# Point defects in crystals that contain oxygen: change in volume per atom, maximum atomic spin moment and distance to the site's neighbours

Here you will find calculated values of the change in volume per atom, maximum atomic spin moment and distance to the site's neighbours for 14 point defects in crystals that contain oxygen. The calculations were done with PBEsol in VASP.

```
crystal    crystal structure                      defect  change in volume (%)  max. spin moment of an atom (μB)  mean distance to neighbours (Å)
MnMoB2O6                 R-3  Cr-doped, cell of 40 atoms                  -1.8                             4.324                            1.990
AlBO3                   R-3c  Mn-doped, cell of 40 atoms                   1.4                             3.634                            2.003
CuCrO2                  C2/m  Mn-doped, cell of 32 atoms                   0.6                             3.557                            2.007
ZrO2                P4_2/nmc  Mo-doped, cell of 24 atoms                  -1.8                             1.604                            1.979
TiVO4                P-42_1m  Nb-doped, cell of 24 atoms                   2.8                             1.215                            1.974
ZnHgSeSO8                 Pm   N-doped, cell of 24 atoms                   3.0                             0.558                            1.820
Cd2SnO4                 Pbam  Cu-doped, cell of 28 atoms                  -1.1                             0.518                            2.232
LaSc2BiO6                 R3                    12.5% Zr                   0.1                             0.366                            2.093
HfO2                  Pca2_1  Cu-doped, cell of 24 atoms                  -1.2                             0.298                            2.145
Li3PO4                Pmn2_1  Br-doped, cell of 32 atoms                   7.8                             0.260                            2.272
CsClO3                P2_1/m                    12.5% Se                   0.4                             0.200                            1.677
LiTaGeO5                C2/c  In-doped, cell of 32 atoms                   2.6                             0.132                            2.026
MgTiO3                   R-3                    12.5% Nb                   1.1                             0.121                            1.997
SiO2                P4_12_12  Ga-doped, cell of 24 atoms                   4.3                             0.120                            1.816
```

Of all crystals in the table, Br-doped Li3PO4 has the largest distance to the site's neighbours (2.272 Å) and CsClO3 with 12.5% Se the smallest (1.677 Å). In this table, the distance to the site's neighbours and the change in volume per atom show no clear relation to each other. Mo-doped ZrO2 and Nb-doped TiVO4 are a useful pair to compare. Their distance to the site's neighbours is nearly equal, 1.979 Å and 1.974 Å, while the change in volume per atom differs clearly, -1.8 % and 2.8 %.